Band gaps: calculated values for crystals of space group I-4m2 that contain oxygen

The table lists the band gaps of 10 crystals of space group I-4m2 that contain oxygen, calculated with PBEsol in CP2K 2026.2. All calculations used structures previously relaxed with PBE. No calculation is involved in the mean atomic mass, which follows from the composition given by the formula.

\begin{tabular}{lrr}
\hline
crystal & band gap (eV) & mean atomic mass (u) \\
\hline
Ti2SiSnO8 & 2.2 & 31 \\
TiNbO4 & 0.0 & 34 \\
ZrTiSiSnO8 & 2.4 & 34 \\
Zr2SiSnO8 & 3.5 & 38 \\
ZrHfTiSiO8 & 3.6 & 39 \\
YNbO4 & 1.8 & 41 \\
HfTiO4 & 2.1 & 48 \\
Hf2SiSnO8 & 3.3 & 53 \\
YTaO4 & 2.5 & 56 \\
YAgSO & 0.0 & 61 \\
\hline
\end{tabular}

In the series Ti2SiSnO8 2.2 eV, Zr2SiSnO8 3.5 eV, Hf2SiSnO8 3.3 eV, one element moves down its group at each step, but the band gap does not change in one direction throughout. Here the band gap and the mean atomic mass do not vary together in any recognizable way. Among the 5 crystals that contain silicon, the band gap averages 3.0 eV, and among the others it averages 1.3 eV.